Calculated effective electron mass, volume per atom and formation energy for crystals of space group C222

Calculated data: effective electron mass, volume per atom and formation energy of 12 crystals of space group C222. Method: PBEsol. Program: VASP.

```
crystal       electron mass (mₑ)  volume per atom (Å³)  formation energy (eV/atom)
Al3SbAs2                   0.150                  24.9                      -0.301
AlGaIn4As2P4               0.058                  24.4                      -0.265
Al3AsP2                    0.302                  21.2                      -0.523
ZrHfSn2O8                  0.465                  14.0                      -2.624
Y2Sc5InN8                  0.230                  12.2                      -1.702
In6AsP5                    0.033                  25.8                      -0.200
Hf3TiO8                    0.900                  13.2                      -3.512
Ti4GeSnO12                 2.442                  19.8                      -2.527
Ge2SnO6                    0.390                  18.3                      -1.523
ZrHf2GeO8                  1.238                  13.1                      -3.091
Y3AlGa4N8                  0.237                  11.4                      -0.844
ZnCd3P8                    0.295                  20.8                      -0.119
```

- There is a tendency here. Crystals with a larger effective electron mass usually have a lower formation energy.
- Compare Al3AsP2 with Y2Sc5InN8. Al3AsP2 has the larger effective electron mass (0.302 mₑ against 0.230 mₑ), but its formation energy is higher (-0.523 eV/atom against -1.702 eV/atom).
- ZnCd3P8 and Al3SbAs2 do not follow the trend either. The effective electron mass of ZnCd3P8 (0.295 mₑ) is larger than that of Al3SbAs2 (0.150 mₑ), but the formation energy of ZnCd3P8 (-0.119 eV/atom) is higher than the formation energy of Al3SbAs2 (-0.301 eV/atom).
- Formation energy ranges from -3.512 eV/atom for Hf3TiO8 to -0.119 eV/atom for ZnCd3P8.